This table holds calculated values, not measured ones: the lattice parameter a and density of 6 crystals with the Heusler structure that contain tin, obtained with optB88-vdW in SIESTA 5.4.2. The column for mean atomic mass needs no calculation. It follows from the formula of each crystal.

```
crystal	mean atomic mass (u)	a (Å)	density (g/cm³)
TiCo2Sn	71	6.087	8.38
CoNi2Sn	74	5.979	9.17
Ni2CuSn	75	6.013	9.16
Ni2PdSn	86	6.129	9.88
Ni2AgSn	86	6.212	9.53
Ni2AuSn	108	6.220	11.95
```

The largest lattice parameter a in the table belongs to Ni2AuSn, at 6.220 Å, and the smallest to CoNi2Sn, at 5.979 Å. A larger lattice parameter a usually goes with a higher mean atomic mass here. Compare TiCo2Sn with CoNi2Sn. Although TiCo2Sn has the larger lattice parameter a, 6.087 Å against 5.979 Å, its mean atomic mass of 71 u is lower than that of CoNi2Sn, 74 u. For Ni2CuSn 6.013 Å, Ni2AgSn 6.212 Å, Ni2AuSn 6.220 Å, where one element is replaced by the next heavier member of its group, the lattice parameter a goes up every time. A similar lattice parameter a does not guarantee a similar mean atomic mass. Ni2AgSn has 6.212 Å and Ni2AuSn has 6.220 Å, but their mean atomic masses are 86 u and 108 u.